Calculated values of minimum direct gaps for crystals of space group R3

The following table reports calculated minimum direct gaps for 10 crystals of space group R3, obtained with PBE0 in VASP 6.6.1. The crystal structures used in these calculations had been relaxed beforehand with PBE. The column for the mean atomic mass contains values derived from the chemical formulae, not from the calculations.

| crystal | mean atomic mass (u) | minimum direct gap (eV) |
|---|---|---|
| Na3NbH6O7 | 16.47 | 7.143 |
| YSc2AlO6 | 30.18 | 7.025 |
| Na3TaH6O7 | 21.64 | 7.002 |
| Na3VH6O7 | 14.00 | 6.317 |
| Sc2AlInO6 | 32.77 | 5.989 |
| Al5InN6 | 27.81 | 4.803 |
| Al3BiO6 | 38.59 | 4.707 |
| LaScAlBiO6 | 51.58 | 4.452 |
| AlGaIn2O6 | 42.23 | 4.319 |
| TaNbCu2O6 | 49.69 | 2.352 |

The mean atomic mass and the minimum direct gap are inversely correlated: where the mean atomic mass is higher, the minimum direct gap is usually smaller. Comparing YSc2AlO6 and Na3VH6O7 shows a deviation from this behaviour, since YSc2AlO6 combines a higher mean atomic mass (30.18 u against 14.00 u) with a minimum direct gap that is larger (7.025 eV against 6.317 eV). The minimum direct gap ranges from 2.352 eV for TaNbCu2O6 to 7.143 eV for Na3NbH6O7.